Calculated band gap, effective hole mass and effective electron mass of crystals that contain sulfur

Calculations with r2SCAN in VASP 6.6.1 provide the band gap, effective hole mass and effective electron mass of 7 crystals that contain sulfur, which are set out in the table below. The geometries were not relaxed anew here, but taken from an earlier relaxation with PBEsol. The mean atomic mass requires no calculation, since it is fixed by the chemical formula alone.

```
crystal             band gap (eV)  mean atomic mass (u)  hole mass (mₑ)  electron mass (mₑ)
Pb5Te4S (I4/mmm)            0.562                157.85           0.118               0.217
MgPb2Se2S (Cmc2_1)          1.321                104.78           0.232               0.198
CdPbTeS (P3m1)              0.906                119.82           0.424               0.395
Mg3Cd3SeS5 (P3m1)           2.226                 54.12           0.607               0.218
ZnAl2S4 (spinel)            2.913                 35.37           0.613               0.394
Ba3Zr2S7 (I4/mmm)           0.742                 68.24           0.797               0.268
WS3 (P2_1/c)                1.093                 70.00           1.474               0.427
```

Looking across the table, the band gap is mostly smaller where the mean atomic mass is higher, even if this does not hold for every pair of crystals. The comparison between MgPb2Se2S and Ba3Zr2S7 does not fit this picture. The mean atomic mass of MgPb2Se2S is 104.78 u, higher than the 68.24 u of Ba3Zr2S7, but the band gap of MgPb2Se2S is larger, at 1.321 eV compared with 0.742 eV. Of all the crystals listed, ZnAl2S4 shows the largest band gap (2.913 eV), while the smallest band gap belongs to Pb5Te4S (0.562 eV).